### Computed transverse speed of sound, elastic constant C44, Young's modulus and lattice parameter a of crystals with the Heusler structure

Calculations with LDA in Quantum ESPRESSO 7.5 provided the transverse speed of sound, elastic constant C44, Young's modulus and lattice parameter a of the 7 crystals with the Heusler structure collected in the following table.

```
crystal	transverse speed of sound (km/s)	C44 (GPa)	Young's modulus (GPa)	a (Å)
ScAlCu2	3.122	79.81	152.2	6.05
AlRu2Mo	3.184	121.75	269.4	6.02
Mg2AgSb	1.993	20.03	61.1	6.85
LiIn2Ir	2.023	80.78	121.6	6.37
TiAlCu2	3.208	115.16	178.2	5.89
Al2CoCu	3.417	126.29	193.3	5.71
LiAl2Ru	3.601	110.18	173.4	5.92
```

Crystals with a higher transverse speed of sound generally have a smaller lattice parameter a, although the relation is not strict. One deviation concerns LiAl2Ru and TiAlCu2. The transverse speed of sound is higher for LiAl2Ru, at 3.601 km/s against 3.208 km/s, but the lattice parameter a of LiAl2Ru, 5.92 Å, is larger than that of TiAlCu2, 5.89 Å.